# Films that contain gold: surface energy and mean nearest-neighbour distance

For 8 films that contain gold, the surface energy and mean nearest-neighbour distance were calculated with PET-OMat-S in UPET and collected in the table below.

| crystal | crystal structure | film | surface energy (J/m²) | mean nearest-neighbour distance (Å) |
|---|---|---|---|---|
| AuPd(11-20) | R-3m | 8.5 Å | 1.261 | 2.78 |
| AuPd3(111) | Cu3Au type | 6.8 Å | 1.211 | 2.82 |
| YAuGe(11-20) | P6_3mc | 4.4 Å | 1.102 | 2.78 |
| CuAgAuSn(11-20) | P3m1 | 6.3 Å | 0.653 | 2.62 |
| NiAuSn(001) | I4/mmm | 18.8 Å | 0.555 | 2.69 |
| AuSn4(001) | Ccce | 9.8 Å | 0.412 | 2.81 |
| AuSn(110) | P4/mmm | 4.9 Å | 0.408 | 2.93 |
| CsAuBr3(100) | I4/mmm | 4.0 Å | 0.078 | 2.72 |

Knowing the surface energy of a crystal here gave no clear indication of its mean nearest-neighbour distance. Averaged over the 4 crystals that contain tin, the surface energy was 0.507 J/m². For the remaining crystals the mean was 0.913 J/m². Of all entries, AuPd(11-20) had the highest surface energy, at 1.261 J/m², and CsAuBr3(100) the lowest, at 0.078 J/m².